The table lists the net spin moment per atom, density and mean nearest-neighbour distance of 9 crystals that contain hafnium, which we calculate with PBEsol in the unnamed plane-wave code. The mean atomic mass does not come from the calculations: it follows from the formula.

```
crystal      structure  net moment per atom (μB)  density (g/cm³)  mean nearest-neighbour distance (Å)  mean atomic mass (u)
Hf3Co3SiGe2        P-6                       0.0           11.301                                2.490                    98
HfCrN2           P-6m2                       0.4           10.823                                2.124                    65
HfVCo2          P4/mmm                       0.7           10.698                                2.597                    87
ZrHfFe4          P-6m2                       0.9            9.995                                2.570                    82
HfMn6Sn6        P6/mmm                       1.0            9.396                                2.699                    94
LiEuHfWO6        F-43m                       0.7            8.102                                2.124                    62
HfVO4               Pc                       0.2            7.790                                1.895                    49
HfVO4           P2_1/c                       0.2            7.369                                1.936                    49
BaHfCr2O7         Imma                       0.4            6.860                                1.969                    48
```

We see mean nearest-neighbour distance and net spin moment per atom move together in most rows: a crystal with a larger mean nearest-neighbour distance usually has a larger net spin moment per atom. The tendency does not hold for Hf3Co3SiGe2 and BaHfCr2O7. Although Hf3Co3SiGe2 has the larger mean nearest-neighbour distance of the two, 2.490 Å against 1.969 Å, its net spin moment per atom of 0.0 μB is smaller than the 0.4 μB of BaHfCr2O7. Hf3Co3SiGe2 gives the smallest net spin moment per atom we find in this table, 0.0 μB, while HfMn6Sn6 gives the largest net spin moment per atom, 1.0 μB.